Point defects in crystals that contain cobalt compared by distance to the site's neighbours and substitution energy

None of the values in this table are measured. The distance to the site's neighbours and substitution energy of these 10 point defects in crystals that contain cobalt come from r2SCAN+rVV10 calculations carried out in the unnamed code.

```
crystal,crystal structure,defect,mean distance to neighbours (Å),substitution energy (eV)
TaAlCoRu,P4mm,"Au-doped, cell of 32 atoms",2.8714,1.701
V3Co,Pm-3n,"W-doped, cell of 32 atoms",2.7024,0.518
CoSi,P2_13,"Sb-doped, cell of 32 atoms",2.6505,6.863
V7Co,Im-3m,"Ti-doped, cell of 32 atoms",2.5869,0.551
AlFeCo2,Heusler,"Mn-doped, cell of 32 atoms",2.5165,0.621
Co4RuSi10,Immm,"Pd-doped, cell of 30 atoms",2.4655,0.395
MnCo2Si,Heusler,"Ga-doped, cell of 32 atoms",2.4611,0.942
CoH2O2,C2/m,"Ag-doped, cell of 30 atoms",2.4158,2.300
TiCo2,cubic Laves,"Cu-doped, cell of 24 atoms",2.3478,0.359
CoPtO2,R-3m,"Ag-doped, cell of 28 atoms",2.0913,0.820
```

Knowing the distance to the site's neighbours of a crystal here tells you little about its substitution energy. The distance to the site's neighbours runs from 2.0913 Å for Ag-doped CoPtO2 up to 2.8714 Å for Au-doped TaAlCoRu.

The defects are neutral, and their energies are for atoms exchanged with the pure elements.